For 20 crystals that contain calcium, the band gap and formation energy were calculated with PBEsol in VASP 6.6.1. The results are given below.

```
crystal                band gap (eV)  formation energy (eV/atom)
BaCaW2S6 (P4/mmm)              0.000                      −0.945
Ba2Ca2BiAsS (I4mm)             0.388                      −1.338
SrCaTi2O6 (Fm-3m)              1.835                      −3.248
Ca2In (Pnma)                   0.000                      −0.397
CaAl2Si2 (P4mm)                0.000                      −0.144
CaMgCr4O8 (F-43m)              0.760                      −2.271
CaSn3SeS3 (P4/mmm)             0.000                      −0.874
Ca2AuN (Cmcm)                  0.000                      −0.845
CaCu4Pt (P-6m2)                0.000                      −0.283
SrCa3S4 (Pm-3m)                2.180                      −2.178
CaAuBi (half-Heusler)          0.000                      −0.739
CaAg2Pt3 (Cmmm)                0.000                      −0.314
SrCaTaAlO6 (F-43m)             3.558                      −3.170
CaMnNiP2 (I-4m2)               0.000                      −0.885
CaPCN (R3m)                    1.389                      −0.413
CaPb2BiAs (P3m1)               0.000                      −0.262
Ca2ZnTe3 (P6_322)              0.000                      −1.036
CaCoSeO (Cmcm)                 0.000                      −1.351
Ca2TiPbO6 (Fm-3m)              2.190                      −2.362
Ca2GaIn (Amm2)                 0.000                      −0.466
```

In general, a larger band gap goes with a lower formation energy in this table. Compare CaPCN and CaCoSeO: the band gap is 1.389 eV for CaPCN and 0.000 eV for CaCoSeO, so CaPCN has the larger band gap. Its formation energy is nevertheless higher, at −0.413 eV/atom against −1.351 eV/atom. A mean formation energy of −2.865 eV/atom is found for the 3 crystals that contain strontium. The other crystals average −0.878 eV/atom. At −0.144 eV/atom, the formation energy of CaAl2Si2 is the highest in the set. The formation energy of SrCaTi2O6, −3.248 eV/atom, is the lowest.